## Calculated mean nearest-neighbour distance, density and density of states near the Fermi level for crystals of space group P4/mmm

The table gives mean nearest-neighbour distance, density and density of states near the Fermi level of 11 crystals of space group P4/mmm. These are calculated values, obtained with PBEsol in VASP. Note on the mass column: it is taken from the formula and was not calculated.

| crystal | mean atomic mass (u) | mean nearest-neighbour distance (Å) | density (g/cm³) | DOS within 0.2 eV of the Fermi level (states/eV per atom) |
|---|---|---|---|---|
| Ta3Al5W2 | 104.54 | 2.77 | 10.9 | 0.6 |
| ZnPd5Se | 96.64 | 2.57 | 10.5 | 0.3 |
| Ni3PtGe4 | 82.71 | 2.56 | 10.3 | 0.5 |
| Co7Ru | 64.20 | 2.45 | 10.0 | 1.4 |
| Al5PtW2 | 87.21 | 2.71 | 9.7 | 0.5 |
| NiCu3 | 62.33 | 2.48 | 9.4 | 0.6 |
| AgBiSe2 | 118.70 | 2.83 | 8.2 | 0.3 |
| TiNbCo2 | 64.66 | 2.59 | 8.0 | 1.3 |
| LaGa5Co | 78.07 | 2.63 | 7.2 | 0.3 |
| La2TiZnO6 | 48.71 | 2.07 | 6.7 | 0.1 |
| Mn4Al5Ni | 41.34 | 2.54 | 5.5 | 0.5 |

The trend is positive. Crystals whose mean nearest-neighbour distance is larger usually show a higher mean atomic mass. An exception: TiNbCo2 has a larger mean nearest-neighbour distance than Ni3PtGe4 (2.59 Å, 2.56 Å), but a lower mean atomic mass (64.66 u, 82.71 u). The mean nearest-neighbour distance of AgBiSe2 is the largest in the set (2.83 Å). The mean nearest-neighbour distance of La2TiZnO6 is the smallest (2.07 Å).